### Minimum direct gap and mean nearest-neighbour distance in films with (11-20) faces that contain nitrogen

This table covers 10 films with (11-20) faces that contain nitrogen. Its columns hold the minimum direct gap and mean nearest-neighbour distance, which we obtain from r2SCAN calculations in the unnamed plane-wave code.

```
crystal,crystal structure,film,minimum direct gap (eV),mean nearest-neighbour distance (Å)
ScInN2(11-20),R-3m,14.8 Å,0.8,2.20
Y3In2N5(11-20),R-3m,6.9 Å,0.8,2.21
Y2GaInN4(11-20),R-3m,8.4 Å,1.1,2.13
MgZn2N2(11-20),P-3m1,6.6 Å,1.1,1.89
YAl6In2N9(11-20),–,"10 Å, Y at the surface",1.9,1.90
Hf2CN4(11-20),P-3m1,3.5 Å,1.9,1.66
AlBN2(11-20),P3m1,7.1 Å,2.6,1.62
ZrZnN2(11-20),P3m1,9.8 Å,2.7,1.97
GaAlN2(11-20),P3m1,6.3 Å,2.7,1.84
BN(11-20),wurtzite,7.7 Å,4.8,1.49
```

Splitting the table, we find a mean minimum direct gap of 1.1 eV among the 4 crystals that contain indium and 2.6 eV among the remaining ones. On the whole, the crystals with the larger mean nearest-neighbour distance have the smaller minimum direct gap. Compare ZrZnN2(11-20) and Hf2CN4(11-20). The mean nearest-neighbour distance of ZrZnN2(11-20) is larger, 1.97 Å against 1.66 Å, but its minimum direct gap is larger: 2.7 eV against 1.9 eV.